The table lists 9 films with (11-20) faces. For each one it gives the surface energy, electron affinity and minimum direct gap. All values were calculated with PBE in Quantum ESPRESSO.

<table>
<tr><th>crystal</th><th>crystal structure</th><th>film</th><th>surface energy (J/m²)</th><th>electron affinity (eV)</th><th>minimum direct gap (eV)</th></tr>
<tr><td>GaAlP2(11-20)</td><td>P3m1</td><td>9.7 Å</td><td>0.73</td><td>3.9</td><td>1.8</td></tr>
<tr><td>LiTaO3(11-20)</td><td>R-3</td><td>5.3 Å</td><td>0.55</td><td>3.0</td><td>4.1</td></tr>
<tr><td>RbKGeF6(11-20)</td><td>P3m1</td><td>5.9 Å</td><td>0.28</td><td>2.0</td><td>5.5</td></tr>
<tr><td>AlGa2SbAs2(11-20)</td><td>P3m1</td><td>8.4 Å</td><td>0.50</td><td>4.0</td><td>1.1</td></tr>
<tr><td>Li3LaSbP(11-20)</td><td>P3m1</td><td>8.9 Å</td><td>0.68</td><td>3.0</td><td>0.9</td></tr>
<tr><td>ZnCdO2(11-20)</td><td>P3m1</td><td>6.9 Å</td><td>0.61</td><td>4.9</td><td>0.9</td></tr>
<tr><td>ScGaO3(11-20)</td><td>R-3</td><td>7.8 Å</td><td>1.23</td><td>3.5</td><td>3.1</td></tr>
<tr><td>GaP(11-20)</td><td>R-3m</td><td>5.8 Å</td><td>0.85</td><td>4.8</td><td>0.2</td></tr>
<tr><td>MgZrO3(11-20)</td><td>R3c</td><td>10.7 Å</td><td>1.41</td><td>2.8</td><td>3.8</td></tr>
</table>

ZnCdO2(11-20) has the largest electron affinity in the table, with 4.9 eV. RbKGeF6(11-20) has the smallest electron affinity, with 2.0 eV. As a rule, a larger electron affinity comes with a smaller minimum direct gap. There may be exceptions. The trend is not strict. For GaAlP2(11-20) the electron affinity is 3.9 eV, for Li3LaSbP(11-20) it is 3.0 eV. So GaAlP2(11-20) has the larger electron affinity. But the minimum direct gap of GaAlP2(11-20) (1.8 eV) is larger than that of Li3LaSbP(11-20) (0.9 eV). Take the 4 crystals that contain gallium. On average, their electron affinity is 4.0 eV. The other crystals average 3.1 eV.